### The density, Young's modulus and elastic constant C13 of crystals that contain zinc as calculated

This table holds calculated density, Young's modulus and elastic constant C13 for 8 crystals that contain zinc. I ran the calculations in SevenNet at the SevenNet-l3i5 level. The mean atomic mass is listed for reference and follows from the formula alone.

\begin{tabular}{lrrrrr}
\hline
crystal & structure & density (g/cm³) & Young's modulus (GPa) & mean atomic mass (u) & C13 (GPa) \\
\hline
Ca4ZnO5 & R-3m & 3.822 & 107.4 & 31 & 65 \\
Na4ZnTe2Cl2 & I4/mmm & 3.220 & 25.6 & 54 & 8 \\
Mn2ZnNi4Si & R-3m & 7.772 & 98.0 & 55 & 92 \\
ZnCr4SnC2 & P-6m2 & 7.188 & 143.5 & 52 & 106 \\
Ba3ZnP2O & P4/mmm & 4.219 & 36.6 & 79 & 25 \\
CaZnCd2O4 & P3m1 & 5.082 & 57.3 & 49 & 78 \\
MgZnSe2 & P6\_3mc & 4.050 & 45.6 & 62 & 32 \\
ZnHgSe2 & P3m1 & 6.482 & 42.6 & 106 & 32 \\
\hline
\end{tabular}

I find that a higher elastic constant C13 usually goes with a higher Young's modulus here. One deviation concerns Mn2ZnNi4Si and Ca4ZnO5: with 92 GPa against 65 GPa, Mn2ZnNi4Si has the higher elastic constant C13, yet its Young's modulus, 98.0 GPa, is lower than the 107.4 GPa of Ca4ZnO5. The elastic constant C13 ranges from 8 GPa for Na4ZnTe2Cl2 to 106 GPa for ZnCr4SnC2.